### Computed minimum direct gap, mean nearest-neighbour distance and density of crystals of two elements

Below are calculated minimum direct gap, mean nearest-neighbour distance and density for 17 crystals of two elements. The calculations used revTPSS and ran in VASP. The mean atomic mass is simply worked out from the chemical formula, not from the calculations.

```
crystal	structure	minimum direct gap (eV)	mean atomic mass (u)	mean nearest-neighbour distance (Å)	density (g/cm³)
SiO2	R32	5.945	20.0	1.6263	2.039
SiO2	Pnma	5.917	20.0	1.6587	2.759
SiO2	P4_12_12	5.873	20.0	1.6222	2.158
AlN	rock salt	5.621	20.5	2.0278	4.081
NaH	rock salt	5.223	12.0	2.3931	1.454
AlN	NiAs type	5.060	20.5	2.0431	3.996
HfO2	Pca2_1	4.640	70.2	2.0630	10.543
HfO2	P4_2/mnm	4.023	70.2	2.0869	9.291
BAs	zinc blende	3.318	42.9	2.0722	5.196
ZnO	rock salt	2.123	40.7	2.1419	6.876
TiO2	P4_2/mnm	1.927	26.6	1.9631	4.163
Ge3N4	Fd-3m	1.923	39.1	1.9448	6.342
Ge3N4	P6_3/m	1.783	39.1	1.8593	5.060
TeSe2	P4_32_12	1.000	95.2	2.6016	5.122
CdSe	zinc blende	0.728	95.7	2.6645	5.456
ZnO	wurtzite	0.685	40.7	1.9785	5.648
ZnO	zinc blende	0.566	40.7	1.9797	5.656
```

At the top for minimum direct gap stands SiO2 (R32), with 5.945 eV. At the bottom stands ZnO (zinc blende), with 0.566 eV. In most cases, the crystal with the larger minimum direct gap has the lower mean atomic mass. Not every crystal fits. HfO2 (Pca2_1) has a larger minimum direct gap than Ge3N4 (P6_3/m), 4.640 eV against 1.783 eV. Yet its mean atomic mass is higher, 70.2 u against 39.1 u.